Computed electron affinity and mean nearest-neighbour distance of films with (11-20) faces that contain sulfur

This memo reports electron affinity and mean nearest-neighbour distance for 14 films with (11-20) faces that contain sulfur. All values come from PBE calculations in Quantum ESPRESSO.

\begin{tabular}{lrrrr}
\hline
crystal & crystal structure & film & electron affinity (eV) & mean nearest-neighbour distance (Å) \\
\hline
SrCaTeS(11-20) & R3m & 6.6 Å & 2.743 & 2.904 \\
Pb2SeS(11-20) & R-3m & 8.6 Å & 3.421 & 2.790 \\
Y4CdAs4S(11-20) & R3m & 4.5 Å & 3.980 & 2.731 \\
KScTeS(11-20) & R3m & 8.1 Å & 2.829 & 2.721 \\
Cd5Te4S(11-20) & R3m & 4.6 Å & 3.562 & 2.701 \\
LaBiS3(11-20) & P3m1 & 4.6 Å & 3.932 & 2.686 \\
CdS(11-20) & NiAs type & 15.3 Å & 4.945 & 2.659 \\
ScTlS2(11-20) & P6\_3/mmc & 5.7 Å & 2.979 & 2.608 \\
CdHgSeS(11-20) & R3m & 8.6 Å & 4.649 & 2.559 \\
Ca2Zn2SeS3(11-20) & P3m1 & 8.3 Å & 2.798 & 2.460 \\
La2SO2(11-20) & P-3m1 & 10.2 Å & 1.714 & 2.458 \\
Zn2Hg2SeS3(11-20) & P3m1 & 6.1 Å & 4.338 & 2.389 \\
MgZnSeS(11-20) & P3m1 & 10.1 Å & 3.569 & 2.382 \\
ZnS(11-20) & R3m & 9.6 Å & 3.691 & 2.308 \\
\hline
\end{tabular}

In this set the electron affinity does not follow the mean nearest-neighbour distance in any clear way. Splitting the table, the 4 crystals that contain cadmium give a mean electron affinity of 4.284 eV, the remaining ones 3.201 eV.